**The ionisation energy and band gap of single layers**

Here we look at 14 single layers. For each one, the table gives the ionisation energy and band gap as calculated with TPSS using VASP. One detail to keep in mind is that the crystal structures were relaxed with PBE before these calculations were made.

| crystal | ionisation energy (eV) | band gap (eV) |
|---|---|---|
| GeO | 5.71 | 3.2 |
| Zr2Hf2Se3S5 | 6.08 | 0.9 |
| AlInCdSe4 | 5.04 | 0.6 |
| Hf2Se3S | 5.79 | 0.7 |
| Bi4Se3S3 | 5.84 | 1.4 |
| ZrHfSeS3 | 6.23 | 1.0 |
| Zr2Hf2Se5S3 | 5.88 | 0.7 |
| InSbTe2Se | 5.07 | 0.2 |
| HfSe2 | 5.66 | 0.7 |
| AlInCdTe4 | 4.56 | 0.4 |
| CaMgCl4 | 8.30 | 5.8 |
| ZrHfSe4 | 5.69 | 0.6 |
| Hf2SeS3 | 6.13 | 1.0 |
| HfSeS | 5.89 | 0.7 |

Looking down the column, CaMgCl4 has the highest ionisation energy in the table (8.30 eV), while AlInCdTe4 has the lowest (4.56 eV). As a general pattern, the ionisation energy tends to be higher where the band gap is larger. Some crystals may not follow it. Looking closely, GeO and Zr2Hf2Se3S5 do not fit the pattern. The band gap is 3.2 eV for GeO and 0.9 eV for Zr2Hf2Se3S5, while the ionisation energy is 5.71 eV for GeO and 6.08 eV for Zr2Hf2Se3S5, so the ionisation energy of GeO is lower.